**Drude plasma energy, elastic constant C13 and elastic constant C12 across a set of crystals that contain tantalum**

The workflow computed Drude plasma energy, elastic constant C13 and elastic constant C12 for 6 crystals that contain tantalum. It used PBEsol as the method and the unnamed code as the program. The results are collected in the following table.

| crystal | Drude plasma energy (eV) | C13 (GPa) | C12 (GPa) |
|---|---|---|---|
| TaPt (P4/nmm) | 5.1 | 190.93 | 262.71 |
| TaNi (P4/nmm) | 4.9 | 180.92 | 205.64 |
| TaNi2Si2 (I4/mmm) | 4.0 | 172.09 | 186.00 |
| TaIr (P4/mmm) | 7.7 | 220.40 | 167.33 |
| TaRh (P4/mmm) | 7.5 | 192.93 | 148.54 |
| TaPt (P4/mmm) | 6.6 | 191.61 | 107.29 |

The order by elastic constant C13 and the order by Drude plasma energy are identical for every crystal in the table. For TaIr, the Drude plasma energy is 7.7 eV. No other crystal in the table reaches this value. At the other end, TaNi2Si2 has the lowest Drude plasma energy, 4.0 eV.